Electron affinity and band gap of films with (001) faces that contain oxygen

Table 1 lists the electron affinity and band gap of 18 films with (001) faces that contain oxygen, calculated at the r2SCAN level with the unnamed code.

| crystal | crystal structure | film | electron affinity (eV) | band gap (eV) |
|---|---|---|---|---|
| La5Bi5Se2O18(001) | – | 10 Å, Se at the surface | 5.40 | 0.544 |
| CuWO4(001) | P2/c | 7.5 Å | 7.16 | 0.817 |
| SnO2(001) | Pbcn | 10.5 Å | 6.40 | 1.144 |
| Ga2O3(001) | C2/m | 22.6 Å | 5.32 | 1.742 |
| Mg3Zn2O5(001) | Immm | 15.1 Å | 4.12 | 1.815 |
| Th2CeO6(001) | Immm | 17.5 Å | 2.66 | 1.959 |
| ZnGeO3(001) | Pnma | 5.0 Å | 4.75 | 2.115 |
| GeO2(001) | P4_12_12 | 14.4 Å | 5.54 | 2.790 |
| MoPbO4(001) | I4_1/a | 12.0 Å | 4.35 | 2.951 |
| NbGaO4(001) | P2/c | 7.4 Å | 3.95 | 3.075 |
| TiO2(001) | Pnma | 18.1 Å | 3.82 | 3.087 |
| TaInO4(001) | P2/c | 5.2 Å | 3.79 | 3.400 |
| MgSiO3(001) | C2/m | 22.2 Å | 2.78 | 3.491 |
| WPbO4(001) | I4_1/a | 9.0 Å | 3.76 | 3.558 |
| Al2O3(001) | C2/m | 11.0 Å | 3.25 | 3.600 |
| SrMoO4(001) | I4_1/a | 12.2 Å | 3.32 | 4.087 |
| HfO2(001) | rutile | 14.6 Å | 1.63 | 4.208 |
| CO2(001) | P4_12_12 | 7.1 Å | 3.31 | 6.146 |

- A larger band gap mostly goes together with a smaller electron affinity.
- One departure from this trend involves TaInO4(001) and Th2CeO6(001): although the band gap of TaInO4(001) is larger (3.400 eV versus 1.959 eV), its electron affinity, 3.79 eV, is larger than that of Th2CeO6(001), 2.66 eV.
- The band gap ranges from 0.544 eV for La5Bi5Se2O18(001) to 6.146 eV for CO2(001).